## Calculated mean nearest-neighbour distance and density of states near the Fermi level for crystals of space group Pmm2

The table below lists the mean nearest-neighbour distance and density of states near the Fermi level of 14 crystals of space group Pmm2, all calculated with PBEsol in VASP 6.6.1.

```
crystal      mean nearest-neighbour distance (Å)  DOS within 0.2 eV of the Fermi level (states/eV per atom)
LiAlSn2O6                                  1.950                                                      0.090
ZrNbSn2O6                                  2.047                                                      0.206
K2Al2TeSO2                                 2.195                                                      0.171
GaBiTe2H2                                  2.219                                                      0.280
Cu5AgPtIr                                  2.518                                                      0.473
TaNbV2Si4                                  2.552                                                      0.417
Ti2Ta2Si3Ge                                2.575                                                      0.500
LaPt2GeAs                                  2.657                                                      0.518
CuPtW2                                     2.676                                                      0.524
Ti2Al5Mo                                   2.696                                                      0.597
Ta3Nb3Pb2                                  2.703                                                      1.195
TaPt2Mo                                    2.752                                                      0.477
Na2Mg2GeSe                                 2.769                                                      0.247
Sc2TaNbAg4                                 2.879                                                      1.140
```

Of all the crystals listed, Sc2TaNbAg4 has the largest mean nearest-neighbour distance (2.879 Å) and LiAlSn2O6 the smallest (1.950 Å). There is a general tendency for the mean nearest-neighbour distance to be larger where the density of states near the Fermi level is higher. Ti2Ta2Si3Ge and Na2Mg2GeSe run against this tendency. Although the density of states near the Fermi level of Ti2Ta2Si3Ge is higher, 0.500 states/eV per atom as against 0.247 states/eV per atom, its mean nearest-neighbour distance (2.575 Å) is smaller than that of Na2Mg2GeSe (2.769 Å).